Listed in the table are the maximum atomic spin moment and maximum gap near the Fermi level of 9 point defects in crystals that contain sulfur, computed with PBE+D3(BJ) using the CP2K code.

```
crystal	crystal structure	defect	max. spin moment of an atom (μB)	max. gap near the Fermi level (eV)
ZnCdP2S6	C2	P-on-S antisite (site 2 of 3), cell of 30 atoms	0.52	1.4
GaSBr	Pmmn	Ga vacancy, cell of 23 atoms	0.31	0.8
Ga3InSe3S	P3m1	Se-on-In antisite, cell of 32 atoms	0.53	0.7
Sn3SeS5	P3m1	As-doped, cell of 36 atoms	0.45	0.6
NaS	Cmcm	25% Ca, +1.5% biaxial strain in the (11-20) plane	0.44	0.6
InS	C2/m	S-on-In antisite, +1% biaxial strain in the (001) plane, cell of 36 atoms	0.33	0.5
Sn2SeS3	Pmc2_1	P-doped, cell of 24 atoms	0.42	0.2
Sb2TeSeS	R3m	Si-doped, cell of 35 atoms	0.35	0.2
Bi4Te3S3	C2/m	Bi vacancy (site 1 of 2), cell of 29 atoms	0.48	0.2
```

There is no obvious tendency connecting maximum atomic spin moment and maximum gap near the Fermi level in this table, so one cannot be used to guess the other.